# Surface energy, mean nearest-neighbour distance, band gap and electron affinity of films that contain iodine

For 12 films that contain iodine, we calculated the surface energy, mean nearest-neighbour distance, band gap and electron affinity with PBEsol, using GPAW 26.7.0. The results are collected in the following table.

<table>
<tr><th>crystal</th><th>crystal structure</th><th>film</th><th>surface energy (J/m²)</th><th>mean nearest-neighbour distance (Å)</th><th>band gap (eV)</th><th>electron affinity (eV)</th></tr>
<tr><td>BaIF(100)</td><td>P4/nmm</td><td>9.2 Å</td><td>0.361</td><td>2.8780</td><td>3.75</td><td>1.5</td></tr>
<tr><td>Mg2AsI(11-20)</td><td>R3m</td><td>11.0 Å</td><td>0.352</td><td>2.5872</td><td>1.21</td><td>3.8</td></tr>
<tr><td>MgZnPI(11-20)</td><td>P3m1</td><td>4.3 Å</td><td>0.309</td><td>2.3720</td><td>2.25</td><td>3.4</td></tr>
<tr><td>Cd2PI(11-20)</td><td>P3m1</td><td>10.9 Å</td><td>0.261</td><td>2.5621</td><td>0.99</td><td>4.0</td></tr>
<tr><td>BaI2(001)</td><td>Pnma</td><td>15.9 Å</td><td>0.254</td><td>3.4226</td><td>3.70</td><td>2.9</td></tr>
<tr><td>NaI(110)</td><td>rock salt</td><td>9.0 Å</td><td>0.219</td><td>3.0869</td><td>3.30</td><td>2.4</td></tr>
<tr><td>CsPbI3(010)</td><td>Pnma</td><td>7.1 Å</td><td>0.183</td><td>3.1980</td><td>2.47</td><td>3.4</td></tr>
<tr><td>In2IBr(010)</td><td>Amm2</td><td>9.3 Å</td><td>0.152</td><td>3.0293</td><td>1.33</td><td>3.7</td></tr>
<tr><td>CsICl2(10-10)</td><td>R-3m</td><td>7.2 Å</td><td>0.102</td><td>2.7736</td><td>2.14</td><td>3.8</td></tr>
<tr><td>KI(001)</td><td>rock salt</td><td>10.5 Å</td><td>0.097</td><td>3.4745</td><td>4.01</td><td>1.7</td></tr>
<tr><td>CsI(001)</td><td>rock salt</td><td>11.5 Å</td><td>0.076</td><td>3.7949</td><td>3.95</td><td>1.5</td></tr>
<tr><td>Cs2RbI3(110)</td><td>I4/mmm</td><td>15.1 Å</td><td>0.075</td><td>3.6909</td><td>3.89</td><td>1.6</td></tr>
</table>

The band gap and the electron affinity tend to move in opposite directions: where the band gap is larger, the electron affinity is usually smaller. This does not hold for KI(001) and BaIF(100). The band gap of KI(001) is larger (4.01 eV against 3.75 eV), but its electron affinity of 1.7 eV is larger than the 1.5 eV of BaIF(100). A similar band gap does not guarantee a similar electron affinity. BaIF(100) and BaI2(001) have 3.75 eV and 3.70 eV, but 1.5 eV and 2.9 eV. The largest band gap in the table belongs to KI(001), with 4.01 eV, and the smallest to Cd2PI(11-20), with 0.99 eV.